The table below lists density and volume per atom for 8 crystals that contain fluorine, calculated with SevenNet-0 in SevenNet 0.13.0. The mean atomic mass is not a calculated result. It follows directly from the formula.

| crystal | structure | density (g/cm³) | volume per atom (Å³) | mean atomic mass (u) |
|---|---|---|---|---|
| KBe2BO3F2 | R32 | 2.309 | 12.3 | 17.1 |
| RbF | P6_3/mmc | 3.115 | 27.8 | 52.2 |
| NaScF4 | R-3m | 3.138 | 12.7 | 24.0 |
| Mg2ZnCoF8 | P-1 | 3.826 | 11.8 | 27.1 |
| GaFeF5 | Immm | 3.932 | 13.3 | 31.5 |
| CsTiTlF6 | P3m1 | 4.936 | 18.7 | 55.5 |
| BaZrS2F2 | P4mm | 5.036 | 18.2 | 55.1 |
| HfZnO2F2 | R3m | 7.457 | 11.6 | 52.3 |

In most cases, the crystal with the higher mean atomic mass also has the higher density. RbF and Mg2ZnCoF8 do not fit the tendency. The mean atomic mass of RbF is higher (52.2 u against 27.1 u), while its density is lower (3.115 g/cm³ against 3.826 g/cm³). RbF is less dense than Mg2ZnCoF8 because its atoms take up more room, 27.8 Å³ against 11.8 Å³. Its atoms are heavier, but density is mean atomic mass over volume per atom, and here the volume ratio is the bigger factor.